Maximum shift of a host atom and defect formation energy of point defects in crystals that contain gold from calculation

The table below collects the calculated maximum shift of a host atom and defect formation energy of 16 point defects in crystals that contain gold, obtained with SevenNet-0 in SevenNet 0.13.0.

| crystal | crystal structure | defect | max. shift of a host atom (Å) | defect formation energy (eV) |
|---|---|---|---|---|
| Au2O | Pn-3m | Au interstitial, cell of 25 atoms | 1.246 | 2.68 |
| YAuO2 | P6_3/mmc | O vacancy, −1.5% biaxial strain in the (0001) plane, cell of 31 atoms | 1.005 | 3.85 |
| In4Au | I4/mmm | In vacancy (12-fold site), cell of 24 atoms | 0.561 | 0.08 |
| Na4AuPd3Pb4 | C222 | Na vacancy, cell of 23 atoms | 0.511 | 0.66 |
| Al4CuAu | I422 | Cu-on-Al antisite, cell of 24 atoms | 0.466 | 0.04 |
| Na6CuAuO4 | Cmmm | Na vacancy (site 2 of 4), cell of 47 atoms | 0.451 | 2.06 |
| CaAl9CoAu | P-6m2 | Al vacancy (2-fold site), cell of 23 atoms | 0.361 | 0.80 |
| CuAu7 | C2/m | O interstitial, cell of 25 atoms | 0.359 | -0.07 |
| Sr4Au3PtAs4 | P6_3/mmc | O interstitial, cell of 25 atoms | 0.347 | -2.08 |
| NaAuF4 | I4/mcm | Na interstitial, cell of 25 atoms | 0.337 | -3.23 |
| CaAl8Au4Si | P4mm | Au vacancy (site 1 of 4), cell of 27 atoms | 0.185 | 1.98 |
| Li2AlAuAs2 | R3m | Li vacancy (4-fold site), cell of 23 atoms | 0.183 | 0.91 |
| Sr2AgAuP2 | P-6m2 | Ag vacancy, cell of 23 atoms | 0.159 | 0.39 |
| Na2AuSn | F-43m | Au vacancy, cell of 31 atoms | 0.120 | 1.28 |
| ZnAu | CsCl type | Au vacancy, cell of 31 atoms | 0.084 | 0.27 |
| Al5Ga3Au4 | P-43m | Al vacancy (site 2 of 3), cell of 23 atoms | 0.066 | 0.86 |

Of the crystals listed, the O vacancy in YAuO2 has the highest defect formation energy, 3.85 eV, and the Na interstitial in NaAuF4 the lowest, -3.23 eV. In this table the maximum shift of a host atom and the defect formation energy show no clear relation. On average, the defect formation energy is 2.86 eV for the 3 crystals that contain oxygen, against 0.15 eV for the rest.

Only neutral defects are treated, and their energies are for atoms exchanged with the pure elements.